**Computed band gap, effective electron mass and effective hole mass of selected crystals of four elements**

The table lists the band gap, effective electron mass and effective hole mass of 11 crystals of four elements. All values were calculated with PBE in CP2K. Before these calculations, all structures were relaxed with PBEsol. The results do not establish that all of these crystals can be made. Several may exist only on paper.

\begin{tabular}{lrrrr}
\hline
crystal & structure & band gap (eV) & electron mass (mₑ) & hole mass (mₑ) \\
\hline
NaAuRe2O8 & I-4 & 1.29 & 0.742 & 4.236 \\
Li2NbBiO6 & R-3 & 1.50 & 0.674 & 2.224 \\
BaTaSbO6 & P312 & 2.75 & 0.560 & 1.974 \\
Mg3Zn3W2N8 & Pm & 3.03 & 0.977 & 1.389 \\
K9Te3HF2 & P-3m1 & 2.91 & 0.444 & 0.802 \\
TiSnPb2O6 & R3m & 2.53 & 0.963 & 0.693 \\
Y2TlCuS4 & Cmcm & 0.75 & 0.594 & 0.680 \\
GaTlTeSe & Amm2 & 0.32 & 0.427 & 0.462 \\
LiAgP2Se6 & C2 & 0.56 & 0.532 & 0.419 \\
Ca2CrHgS4 & P4/mmm & 0.35 & 0.398 & 0.142 \\
Al2GaIn2As5 & Pm & 0.42 & 0.043 & 0.095 \\
\hline
\end{tabular}

The effective electron mass ranges from 0.043 mₑ for Al2GaIn2As5 to 0.977 mₑ for Mg3Zn3W2N8. In most pairs of crystals, the one with the larger effective hole mass also has the larger effective electron mass. BaTaSbO6 does not fit this pattern when set beside TiSnPb2O6. Its effective hole mass is larger, 1.974 mₑ against 0.693 mₑ. Its effective electron mass is smaller, 0.560 mₑ against 0.963 mₑ.